Results for crystals of space group P-1: density, band gap, mean nearest-neighbour distance and formation energy

The table gives density, band gap, mean nearest-neighbour distance and formation energy of 15 crystals of space group P-1. These are calculated values, obtained with PBEsol in GPAW.

| crystal | density (g/cm³) | band gap (eV) | mean nearest-neighbour distance (Å) | formation energy (eV/atom) |
|---|---|---|---|---|
| Pb8Te6SeS | 8.348 | 0.471 | 3.0908 | −0.40 |
| ZrHfPb4 | 12.466 | 0.000 | 3.0611 | −0.06 |
| Li9Al4 | 1.316 | 0.000 | 2.6952 | −0.15 |
| WSnTe2Se2 | 7.077 | 0.000 | 2.6276 | −0.15 |
| KMoS2 | 4.351 | 0.874 | 2.5422 | −0.97 |
| WSe3 | 7.758 | 0.000 | 2.3966 | −0.07 |
| PbBiP12 | 5.098 | 0.000 | 2.3526 | 0.13 |
| Pd3PtSe4S4 | 6.567 | 0.000 | 2.2935 | −0.29 |
| Fe2SbAsS2 | 6.859 | 0.553 | 2.2631 | −0.53 |
| MnP4 | 4.168 | 0.438 | 2.2019 | −0.47 |
| ZrHfSn2O8 | 7.095 | 2.641 | 2.0653 | −2.60 |
| Mg4Zn2CoNiF16 | 4.007 | 0.517 | 1.9968 | −2.73 |
| FeCuPt2F12 | 5.994 | 0.000 | 1.9554 | −1.52 |
| HfTiGe2O8 | 6.615 | 1.734 | 1.9185 | −2.47 |
| TaVO5 | 6.677 | 1.665 | 1.7999 | −2.52 |

Crystals with a larger band gap mostly have a lower formation energy. Pb8Te6SeS and FeCuPt2F12 do not fit. With 0.471 eV against 0.000 eV, Pb8Te6SeS has the larger band gap. Its formation energy, −0.40 eV/atom, is nonetheless higher than that of FeCuPt2F12, −1.52 eV/atom.

The same kind of exception occurs for HfTiGe2O8 and Mg4Zn2CoNiF16. HfTiGe2O8 has the larger band gap, 1.734 eV compared with 0.517 eV. Its formation energy, however, is higher, −2.47 eV/atom compared with −2.73 eV/atom. For crystals that contain oxygen (3 of them), the average band gap is 2.013 eV. For the others it is 0.238 eV.